This table covers 6 point defects in crystals that contain oxygen. For each, the change in volume per atom, distance to the site's neighbours and density of states near the Fermi level were computed with LDA. VASP 6.6.1 was used.

\begin{tabular}{lrrrrr}
\hline
crystal & crystal structure & defect & change in volume (\%) & mean distance to neighbours (Å) & DOS within 0.4 eV of the Fermi level (states/eV per atom) \\
\hline
SrNbO3 & P4/mbm & P-doped, cell of 30 atoms & 4.69 & 2.260 & 0.235 \\
VO2 & rutile & 25\% W & 4.30 & 1.949 & 0.666 \\
BaSrNb2O6 & P4/mmm & 8.33\% F & 1.20 & 2.125 & 0.254 \\
ZnCuO2 & P-4m2 & 12.5\% Ga, +1\% biaxial strain in the (001) plane & 0.40 & 1.860 & 0.563 \\
CuO & P4\_2/mmc & 6.25\% N & -0.38 & 1.871 & 0.534 \\
LiInO & Cmmm & Mg-doped, −0.8\% biaxial strain in the (110) plane, cell of 24 atoms & -0.55 & 1.910 & 0.163 \\
\hline
\end{tabular}

At the top of the range in distance to the site's neighbours stands P-doped SrNbO3, with 2.260 Å. At the bottom stands ZnCuO2 with 12.5% Ga, with 1.860 Å. Crystals with a larger distance to the site's neighbours mostly have a larger change in volume per atom as well. This is a tendency, not a strict rule. Against this tendency, the change in volume per atom of Mg-doped LiInO (-0.55 %) is smaller than that of ZnCuO2 with 12.5% Ga (0.40 %), although Mg-doped LiInO has a larger distance to the site's neighbours (1.910 Å against 1.860 Å).